### Table of density of states near the Fermi level and mean nearest-neighbour distance for crystals of three elements

Calculations with PBEsol in GPAW 26.7.0 yield the density of states near the Fermi level and mean nearest-neighbour distance for 18 crystals of three elements. These values make up the table.

```
crystal,DOS within 0.2 eV of the Fermi level (states/eV per atom),mean nearest-neighbour distance (Å)
Y2InAs3 (P-6m2),0.216,2.8731
Ge2Sn5C3 (P3m1),0.251,2.3525
TaInO2 (P-6m2),0.312,2.1752
Hf2NbN3 (Immm),0.313,2.2173
Zr5VC4 (P-3m1),0.318,2.2161
W2SiC (P-6m2),0.326,2.2894
CsTaTe3 (P6_3/mmc),0.442,2.9967
ZrNiH2 (Cmmm),0.452,1.9462
CoCuSn8 (C222),0.467,2.6742
WSbAs3 (R-3c),0.480,2.5516
InCuSe2 (I4_1/amd),0.497,2.5997
TaPtSi2 (P4/mmm),0.499,2.6605
In2Ni3Se2 (R-3m),0.534,2.4046
HfFeGe (P-62m),0.571,2.5201
TiPtN2 (R-3m),0.647,2.1369
LaFe2Ge2 (I4/mmm),0.816,2.5045
CoNi2Cu (I-4m2),1.070,2.4536
CeMoSi (P4/nmm),2.362,2.7145
```

Of all crystals in the table, CsTaTe3 has the largest mean nearest-neighbour distance, at 2.9967 Å. The smallest mean nearest-neighbour distance belongs to ZrNiH2, at 1.9462 Å. The density of states near the Fermi level does not follow the mean nearest-neighbour distance in any evident way. CoCuSn8 and CeMoSi match closely in mean nearest-neighbour distance, at 2.6742 Å and 2.7145 Å respectively. Their densities of states near the Fermi level, 0.467 states/eV per atom and 2.362 states/eV per atom, do not.